For 14 films with (0001) faces I calculated the band gap and electron affinity with HSE06, running the calculations in VASP. The results are in the table that follows. All structures come from an earlier relaxation with PBEsol.

| crystal | crystal structure | film | band gap (eV) | electron affinity (eV) |
|---|---|---|---|---|
| Ge3N4(0001) | – | 8 Å, N at the surface | 1.974 | 4.774 |
| In2O3(0001) | R-3c | 7.2 Å | 3.065 | 4.730 |
| Te(0001) | P3_221 | 11.9 Å | 0.438 | 4.981 |
| Li3Bi(0001) | P6_3/mmc | 8.5 Å | 1.418 | 1.883 |
| Al2S3(0001) | R-3c | 10.9 Å | 2.196 | 5.446 |
| B6As(0001) | R-3m | 7.9 Å | 2.215 | 3.815 |
| Ge4H(0001) | – | 13 Å, H-capped, H at the surface | 0.938 | 3.710 |
| LaCl3(0001) | P6_3/m | 6.5 Å | 5.433 | 2.242 |
| Ba9GaIn2N9(0001) | – | 8 Å, In at the surface | 1.423 | 2.092 |
| Na3Bi(0001) | P6_3/mmc | 4.8 Å | 0.581 | 2.393 |
| Na3Sb(0001) | P6_3/mmc | 9.5 Å | 1.158 | 2.026 |
| TiZnO3(0001) | R-3 | 9.2 Å | 4.897 | 2.659 |
| Ge15As2N18(0001) | – | 8 Å, As at the surface | 2.049 | 4.294 |
| Ge(0001) | P6_3/mmc | 6.6 Å, H-capped | 1.459 | 3.530 |

As far as this table goes, the electron affinity does not follow the band gap in any recognisable way. The largest electron affinity in the table belongs to Al2S3(0001), at 5.446 eV, and the smallest to Li3Bi(0001), at 1.883 eV. In band gap, Al2S3(0001) and B6As(0001) are nearly twins (2.196 eV and 2.215 eV). In electron affinity they are not, with 5.446 eV for Al2S3(0001) and 3.815 eV for B6As(0001).